Using MS2 as implemented in VASP, the maximum atomic spin moment, lattice parameter a, degree of spin polarisation near the Fermi level and density were calculated for 6 crystals of the CsCl type. The results are shown below.

\begin{tabular}{lrrrr}
\hline
crystal & max. spin moment of an atom (μB) & a (Å) & degree of spin polarisation (\%) & density (g/cm³) \\
\hline
FePd & 3.15 & 3.02 & 72.58 & 9.82 \\
MnAl & 1.88 & 2.92 & 86.91 & 5.45 \\
TiAg & 0.80 & 3.26 & 0.59 & 7.49 \\
MnHg & 3.99 & 3.29 & 42.59 & 11.96 \\
CoSi & 0.96 & 2.76 & 31.60 & 6.84 \\
MnZn & 2.84 & 2.95 & 36.16 & 7.81 \\
\hline
\end{tabular}

On the whole, a larger lattice parameter a goes with a higher density in this table. A case that runs against it is MnAl, whose lattice parameter a of 2.92 Å exceeds the 2.76 Å of CoSi, while its density of 5.45 g/cm³ is lower than the value for CoSi, 6.84 g/cm³. Looking down the lattice parameter a column, the largest value belongs to MnHg (3.29 Å) and the smallest to CoSi (2.76 Å).